The densities of states near the Fermi level below were calculated for 15 crystals of three elements with r2SCAN, using the unnamed plane-wave code. Structural relaxation used a different method, PBEsol. The mean atomic mass is derived from the formula alone.

| crystal | mean atomic mass (u) | DOS within 0.2 eV of the Fermi level (states/eV per atom) |
|---|---|---|
| MnCrBi2 (Pnnm) | 131 | 0.38 |
| In2Cu2Au (P3m1) | 111 | 0.24 |
| Ag3Rh3Sb2 (P4mm) | 109 | 0.53 |
| HfWN2 (P-6m2) | 98 | 0.13 |
| GeSn2C (P6_3mc) | 81 | 0.17 |
| CoPtSi2 (Pmn2_1) | 78 | 0.17 |
| ZrZn2Ge (P4/mmm) | 74 | 0.28 |
| ZrHf2S6 (Immm) | 71 | 0.09 |
| Co3Ni4Pd (P2/m) | 65 | 0.87 |
| YMnSi (P4/nmm) | 57 | 0.48 |
| FeMoSi2 (P2_1) | 52 | 0.55 |
| TiWO4 (Imm2) | 49 | 0.28 |
| VSbO4 (I-4m2) | 39 | 0.18 |
| Si2GeC (R3m) | 35 | 0.17 |
| ZnAl3C3 (R3m) | 26 | 0.45 |

Of all entries, Co3Ni4Pd has the highest density of states near the Fermi level (0.87 states/eV per atom) and ZrHf2S6 the lowest (0.09 states/eV per atom). Here mean atomic mass says little about density of states near the Fermi level.